A table of electron affinity, ionisation energy and minimum direct gap for films with (100) faces

Here we compare 9 films with (100) faces by their electron affinity, ionisation energy and minimum direct gap. Every value comes from an HSEsol calculation in the unnamed code. The atomic positions and cell shapes are relaxed beforehand with PBE.

| crystal | crystal structure | film | electron affinity (eV) | ionisation energy (eV) | minimum direct gap (eV) |
|---|---|---|---|---|---|
| TiSiO4(100) | Cmmm | 15.7 Å | 6.34 | 8.749 | 2.4 |
| TiWO5(100) | Pmn2_1 | 5.7 Å | 5.10 | 8.198 | 3.8 |
| TaVO5(100) | Pmn2_1 | 7.5 Å | 4.60 | 8.018 | 3.4 |
| SiO2(100) | – | 8 Å, O at the surface | 3.56 | 10.008 | 6.4 |
| La4Se3N2(100) | Pnnm | 7.2 Å | 3.52 | 5.670 | 2.2 |
| SnPb4S5(100) | I4/mmm | 8.5 Å | 3.21 | 4.909 | 1.7 |
| KAlClF3(100) | – | 7 Å, Cl at the surface | 2.26 | 8.790 | 6.5 |
| KAlBrF3(100) | – | 7 Å, Br at the surface | 2.19 | 7.878 | 5.7 |
| KLaHf2O6(100) | Imm2 | 11.7 Å | 1.70 | 6.950 | 5.3 |

No crystal here has a minimum direct gap above that of KAlClF3(100), 6.5 eV, and none falls below that of SnPb4S5(100), 1.7 eV. Crystals with a higher ionisation energy mostly have a larger minimum direct gap as well. With an ionisation energy of 8.749 eV, TiSiO4(100) outranks KAlBrF3(100) at 7.878 eV. Its minimum direct gap, however, comes out smaller: 2.4 eV for TiSiO4(100) against 5.7 eV for KAlBrF3(100). TiSiO4(100) and KAlClF3(100) have nearly the same ionisation energy, 8.749 eV and 8.790 eV, but clearly different minimum direct gaps, 2.4 eV and 6.5 eV. The mean minimum direct gap reaches 5.8 eV in the 3 crystals that contain potassium and 3.3 eV in the remaining crystals.